# Band gap and effective hole mass of crystals of space group P3m1 that contain selenium: calculated values

Please find below the band gap and effective hole mass of 9 crystals of space group P3m1 that contain selenium, which I calculated with r2SCAN in VASP. The crystal structures had been relaxed beforehand with rev-vdW-DF2.

| crystal | band gap (eV) | hole mass (mₑ) |
|---|---|---|
| ZrSn4Se2S8 | 0.9 | 0.593 |
| Sn3Se5S | 0.8 | 0.657 |
| Ge2SnTeSe2 | 0.5 | 0.112 |
| W2TeSe3 | 1.0 | 0.988 |
| GeSn4Se8S2 | 0.3 | 1.030 |
| TiSn4Se8S2 | 0.4 | 0.921 |
| ScGe2SbSe5 | 0.7 | 0.466 |
| TiSn4Se2S8 | 0.4 | 0.599 |
| W4SeS7 | 1.0 | 0.849 |

- There is no evident connection between the effective hole mass and the band gap among these crystals.
- The effective hole mass is 0.593 mₑ for ZrSn4Se2S8 and 0.599 mₑ for TiSn4Se2S8, practically the same. The band gap, by contrast, is 0.9 eV and 0.4 eV respectively.
- Taking separately the 6 crystals that contain tin, I find a mean band gap of 0.6 eV, compared with 0.9 eV for the other crystals.